# Density of states near the Fermi level and work function for a set of films with (110) faces

Each of the 15 films with (110) faces in the table was calculated with PBEsol using VASP, and the columns give their density of states near the Fermi level and work function.

```
crystal        crystal structure                     film  DOS within 0.2 eV of the Fermi level (states/eV per atom)  work function (eV)
Ti3Sn(110)                 Fm-3m                    4.6 Å                                                      1.362               4.110
TaNb3(110)                     –  12 Å, Nb at the surface                                                      1.322               4.686
La2MgCd(110)                   –  11 Å, Mg at the surface                                                      1.120               2.966
WMo3(110)                 P4/mmm                    4.4 Å                                                      1.027               4.543
Nb2Au3(110)               I4/mmm                    6.1 Å                                                      0.817               4.545
HfCd(110)                 P4/nmm                    8.6 Å                                                      0.796               3.818
Al2GaCo3(110)             P4/mmm                    8.0 Å                                                      0.764               4.949
NbO(110)                       –  10 Å, Nb at the surface                                                      0.599               3.174
VW2Si6(110)                 Immm                    8.8 Å                                                      0.555               5.038
MgGaNi2(110)             Heusler                    8.3 Å                                                      0.508               4.273
TiTaVC3(110)                I4mm                    4.3 Å                                                      0.460               3.710
LiPd2Bi(110)             Heusler                    4.6 Å                                                      0.413               3.732
Al(110)                        –   7 Å, Al at the surface                                                      0.400               4.024
LiAl(110)                  Fd-3m                    9.0 Å                                                      0.308               4.127
HfTiC2(110)               P4/mmm                    4.5 Å                                                      0.130               3.515
```

Of the crystals listed, Ti3Sn(110) has the highest density of states near the Fermi level, 1.362 states/eV per atom, and HfTiC2(110) the lowest, 0.130 states/eV per atom. No clear trend links the density of states near the Fermi level to the work function among the entries listed.